Table of elastic constant C13 and Debye temperature for crystals of space group P-6m2

Below you'll find 14 crystals of space group P-6m2 with their elastic constant C13 and Debye temperature. These are calculated values. The method was PBE, run in GPAW. The mean atomic mass was not calculated. It is read off from the formula of each crystal.

| crystal | C13 (GPa) | mean atomic mass (u) | elastic Debye temperature (K) |
|---|---|---|---|
| Cs3IBr2 | 6.10 | 114.24 | 96 |
| Y2Se2S | 12.10 | 73.56 | 210 |
| Tl3Br2Cl | 13.48 | 134.73 | 96 |
| BaAlGa | 15.06 | 78.01 | 253 |
| SiSn | 20.56 | 73.40 | 314 |
| Mg2TeSe | 26.81 | 63.80 | 265 |
| MgPb3 | 30.48 | 161.48 | 102 |
| SiC | 30.81 | 20.05 | 1065 |
| Ti2PBr | 51.93 | 51.65 | 445 |
| CdCu2Sn | 58.95 | 89.55 | 168 |
| Ta2SeC | 122.34 | 113.22 | 446 |
| TiWSi2 | 147.51 | 71.97 | 433 |
| TaNbP2 | 150.21 | 83.95 | 487 |
| HfMoN2 | 161.69 | 75.61 | 596 |

Crystals with a higher Debye temperature mostly have a higher elastic constant C13 as well. It is a tendency, not a strict rule. Against this, SiSn has a higher Debye temperature than CdCu2Sn (314 K against 168 K). Its elastic constant C13, 20.56 GPa, is lower than that of CdCu2Sn, 58.95 GPa. SiC and TiWSi2 form a further exception. SiC has 1065 K for its Debye temperature and TiWSi2 has 433 K, so the Debye temperature of SiC is higher. Even so, SiC has an elastic constant C13 of 30.81 GPa, which is lower than the 147.51 GPa of TiWSi2. HfMoN2 comes out with the highest elastic constant C13, 161.69 GPa. At the other end is Cs3IBr2, with 6.10 GPa. Ti2PBr and Ta2SeC have nearly the same Debye temperature, 445 K and 446 K. Their elastic constant C13 differs clearly, 51.93 GPa against 122.34 GPa.